## Band gap, effective hole mass and effective electron mass for a set of crystals that contain calcium

For 7 crystals that contain calcium, the table gives the band gap, effective hole mass and effective electron mass. These are calculated values, obtained with r2SCAN+rVV10 in VASP 6.6.1. The crystal structures were relaxed beforehand with PBEsol, a different method from the one used for the values here. No calculation is behind the mean atomic mass. It is fixed by the composition given in the formula.

\begin{tabular}{lrrrrr}
\hline
crystal & structure & mean atomic mass (u) & band gap (eV) & hole mass (mₑ) & electron mass (mₑ) \\
\hline
CaPbF4 & R-3m & 54 & 4.919 & 4.4 & 0.576 \\
CaF2 & fluorite & 26 & 7.878 & 2.0 & 0.562 \\
CaZnS2 & Pmmn & 42 & 2.687 & 0.5 & 0.484 \\
Rb3Ca2Cl7 & I4/mmm & 49 & 5.603 & 2.1 & 0.450 \\
CaLiP & P-62m & 26 & 1.730 & 0.4 & 0.386 \\
Ca2Zn2SO3 & Pmm2 & 36 & 1.823 & 0.5 & 0.324 \\
Ca2Zn2S3O & Pmm2 & 40 & 2.177 & 0.5 & 0.309 \\
\hline
\end{tabular}

The largest effective hole mass in the table belongs to CaPbF4, at 4.4 mₑ. At the other end, CaLiP has the smallest effective hole mass, at 0.4 mₑ. There is a general tendency for a larger effective hole mass to go with a larger band gap. Do not expect it to hold for every pair. There are exceptions, CaPbF4 among them. Its effective hole mass (4.4 mₑ) is larger than that of CaF2 (2.0 mₑ), while its band gap (4.919 eV) is smaller than that of CaF2 (7.878 eV). The 3 crystals that contain sulfur have a mean effective hole mass of 0.5 mₑ. The others average 2.2 mₑ.